Below you'll find mean nearest-neighbour distance, transverse speed of sound, elastic constant C44 and elastic constant C33 for 8 crystals of space group I4/mmm that contain bismuth. These are calculated values (PET-OMAD-S, run in UPET).

\begin{tabular}{lrrrr}
\hline
crystal & mean nearest-neighbour distance (Å) & transverse speed of sound (km/s) & C44 (GPa) & C33 (GPa) \\
\hline
Bi2SeO2 & 2.50 & 1.8 & 11 & 139.87 \\
Bi2TeO2 & 2.55 & 1.9 & 27 & 103.74 \\
Ca4Bi2O & 2.68 & 2.4 & 24 & 84.78 \\
BaCaPd4Bi4 & 2.91 & 1.3 & 14 & 85.57 \\
Ca2Bi & 3.23 & 2.2 & 20 & 85.75 \\
La2Bi & 3.33 & 1.1 & 1 & 84.35 \\
Sr2Bi & 3.41 & 1.9 & 18 & 71.23 \\
K5Ca2Bi3 & 3.49 & 1.6 & 11 & 25.67 \\
\hline
\end{tabular}

As a rule, a higher elastic constant C44 goes along with a higher transverse speed of sound in this table, though it doesn't hold for every pair. A case that breaks the pattern is Bi2TeO2. Its elastic constant C44 is higher than that of Ca2Bi (27 GPa vs. 20 GPa), and still its transverse speed of sound is lower, 1.9 km/s against 2.2 km/s for Ca2Bi. The elastic constant C44 ranges from 1 GPa for La2Bi up to 27 GPa for Bi2TeO2.